## Values of formation energy, density, volume per atom and refractive index at 193 nm for crystals that contain tellurium

For 9 crystals that contain tellurium, the table gives the formation energy, density, volume per atom and refractive index at 193 nm, all calculated in VASP at the PBEsol level.

| crystal | structure | formation energy (eV/atom) | density (g/cm³) | volume per atom (Å³) | refractive index at 193 nm |
|---|---|---|---|---|---|
| Sb2Te3 | I4_1md | 0.110 | 6.184 | 33.6 | 0.993 |
| Bi2Te3 | I4_1md | 0.042 | 7.376 | 36.1 | 1.035 |
| Ag4TeS5 | I4/m | -0.030 | 6.460 | 18.5 | 1.343 |
| ZnCuTe2 | P3m1 | -0.164 | 6.141 | 26.0 | 1.434 |
| Ge4TeSeS2 | Pm | -0.199 | 5.189 | 22.4 | 1.213 |
| CdTe | P3_121 | -0.297 | 6.563 | 30.4 | 1.078 |
| PbTe | NiAs type | -0.334 | 8.182 | 34.0 | 0.535 |
| Mg2Zn3TeS4 | R3m | -0.858 | 3.739 | 22.2 | 2.140 |
| Mn3TeO6 | R-3 | -1.292 | 5.366 | 12.0 | 2.014 |

At 2.140, the refractive index at 193 nm of Mg2Zn3TeS4 is the highest refractive index at 193 nm here. The lowest refractive index at 193 nm is that of PbTe, at 0.535. Crystals with a higher refractive index at 193 nm tend to have a smaller volume per atom. Compare Bi2Te3 with Sb2Te3. Although the refractive index at 193 nm of Bi2Te3 is higher (1.035 against 0.993), its volume per atom is larger, at 36.1 Å³ against 33.6 Å³.